The table holds 11 crystals of space group P3m1. It lists their mean nearest-neighbour distance, Poisson's ratio and elastic constant C13. SevenNet 0.13.0 was used to compute these with SevenNet-0.

| crystal | mean nearest-neighbour distance (Å) | Poisson's ratio | C13 (GPa) |
|---|---|---|---|
| Sn2PbTe2Se | 3.1309 | 0.3561 | 31.4 |
| Cd2SbBr | 2.8039 | 0.4045 | 18.6 |
| Cd2TeS | 2.6501 | 0.3782 | 29.2 |
| ZnInNiAs | 2.4936 | 0.4240 | 64.0 |
| ZnHg2S3 | 2.4729 | 0.3658 | 35.7 |
| Zn2Cd2SeS3 | 2.4404 | 0.3619 | 40.4 |
| Zn2Be2SeS3 | 2.2271 | 0.2931 | 40.1 |
| ZrHfTiN3 | 2.2137 | 0.3253 | 217.9 |
| Zr2HfTi3N6 | 2.1937 | 0.3197 | 215.2 |
| ScAlN2 | 1.9510 | 0.3258 | 120.0 |
| AlCuO2 | 1.8367 | 0.4014 | 86.1 |

Sn2PbTe2Se has the largest mean nearest-neighbour distance in the table, at 3.1309 Å. AlCuO2 has the smallest, at 1.8367 Å. The mean nearest-neighbour distance mostly falls as the elastic constant C13 grows. A few crystals may break this pattern. ZrHfTiN3 and AlCuO2 go against this tendency. ZrHfTiN3 has the higher elastic constant C13, 217.9 GPa against 86.1 GPa. Yet its mean nearest-neighbour distance is larger, 2.2137 Å against 1.8367 Å. Another exception follows from ZnInNiAs and Zn2Be2SeS3. For ZnInNiAs, the elastic constant C13 is 64.0 GPa. For Zn2Be2SeS3, it is 40.1 GPa. So ZnInNiAs has the higher elastic constant C13. The mean nearest-neighbour distance of ZnInNiAs, however, is larger: 2.4936 Å against 2.2271 Å.